**Lattice parameter b, formation energy and lattice parameter a of crystals of space group Immm that contain selenium**

The following table holds calculated lattice parameter b, formation energy and lattice parameter a for 9 crystals of space group Immm that contain selenium. We run all calculations with PET-MAD-S 1.6 in UPET 0.3.1.

\begin{tabular}{lrrr}
\hline
crystal & b (Å) & formation energy (eV/atom) & a (Å) \\
\hline
Pb5Se4S & 6.147 & -0.69 & 4.3401 \\
Ge7Se5S2 & 5.582 & -0.14 & 3.9413 \\
Sn3TeSe2 & 6.173 & -0.36 & 4.3423 \\
MgHg2TeSe2 & 5.975 & -0.46 & 4.0491 \\
Pb3TeSe2 & 6.340 & -0.62 & 4.4567 \\
Sn5Se4S & 5.994 & -0.42 & 4.2338 \\
Ge5Se4S & 5.599 & -0.14 & 3.9549 \\
Cd5SeS4 & 5.503 & -0.73 & 3.8793 \\
Cd7Se5S2 & 5.619 & -0.68 & 3.9660 \\
\hline
\end{tabular}

Each crystal holds the same place in the order by lattice parameter b as in the order by lattice parameter a.